Using the unnamed code with HSE06, we obtained the band gaps of 19 crystals that contain silicon, listed in the table below. All crystals entered the calculations in structures previously relaxed with PBEsol. The mean atomic mass is not a result of the calculations. It follows directly from the formula.

| crystal | band gap (eV) | mean atomic mass (u) |
|---|---|---|
| SiC3O8 (C2) | 9.0 | 16 |
| SiO2 (P6_222) | 7.4 | 20 |
| MgZnSi2O6 (R3) | 6.7 | 24 |
| Si3GeO8 (Cmmm) | 6.0 | 24 |
| Si3SnO8 (P3m1) | 5.1 | 28 |
| HfSi3Ge2Sn2O16 (Pmm2) | 4.0 | 38 |
| HfSiO4 (Cmmm) | 3.6 | 45 |
| ZrHfSi4N8 (Pm) | 3.4 | 35 |
| CdCu3SiSnO8 (R3m) | 2.9 | 41 |
| FeSi (P2_13) | 1.5 | 42 |
| Si2Ge (P3m1) | 1.1 | 43 |
| Si5Ge3 (P-43m) | 1.0 | 45 |
| Si5Ge3 (R3m) | 1.0 | 45 |
| Si3Ge (Cm) | 1.0 | 39 |
| Si4GeSn (P-1) | 1.0 | 51 |
| Ru4SiGe3 (R3) | 0.6 | 81 |
| CdCo6Hg2Si3 (Cmmm) | 0.0 | 79 |
| Mn4SiGe3 (R3) | 0.0 | 58 |
| FeCo2Si (Heusler) | 0.0 | 50 |

Averaged over the 8 crystals that contain oxygen, the band gap is 5.6 eV. The remaining crystals average 1.0 eV. In most pairs of crystals, the one with the larger band gap has the lower mean atomic mass. Compare HfSiO4 and Si3Ge: the band gap is 3.6 eV for HfSiO4 and 1.0 eV for Si3Ge, while the mean atomic mass is 45 u and 39 u. Against the tendency, the mean atomic mass of HfSiO4 is higher.

Some of these crystals exist only on paper, and calculations like these cannot show which of them can be made.